**Table of Debye temperature, elastic constant C11 and shear modulus for crystals that contain sulfur**

Listed below are 11 crystals that contain sulfur with their Debye temperature, elastic constant C11 and shear modulus. The values were calculated in LAMMPS at the Stillinger-Weber level.

| crystal | structure | elastic Debye temperature (K) | C11 (GPa) | shear modulus (GPa) |
|---|---|---|---|---|
| Hg6Te2Se3S | P3m1 | 155 | 70 | 16.7 |
| Hg5Se4S | I-4m2 | 172 | 83 | 19.7 |
| Cd8Te3Se4S | P3m1 | 230 | 84 | 26.3 |
| HgS | wurtzite | 203 | 103 | 24.2 |
| CdHg4S5 | I-4m2 | 223 | 106 | 27.2 |
| CdHgS2 | P6_3mc | 258 | 110 | 32.4 |
| ZnCd2Se2S | I-4m2 | 282 | 113 | 33.0 |
| Zn4Hg2SeS5 | P3m1 | 252 | 119 | 25.3 |
| Zn2CdS3 | P3m1 | 336 | 137 | 34.5 |
| Zn3Hg3TeS5 | P3m1 | 251 | 139 | 29.3 |
| Zn4Te2SeS | P3m1 | 292 | 153 | 34.7 |

The Debye temperature ranged from 155 K for Hg6Te2Se3S to 336 K for Zn2CdS3. In most cases, a higher shear modulus went with a higher Debye temperature. CdHg4S5 and Zn4Hg2SeS5 went against this. With a shear modulus of 27.2 GPa, CdHg4S5 exceeded Zn4Hg2SeS5, at 25.3 GPa, yet the Debye temperature of CdHg4S5 was 223 K and thus lower than the 252 K of Zn4Hg2SeS5. Averaged over the 5 crystals that contain zinc, the Debye temperature was 283 K. For the rest it was 207 K.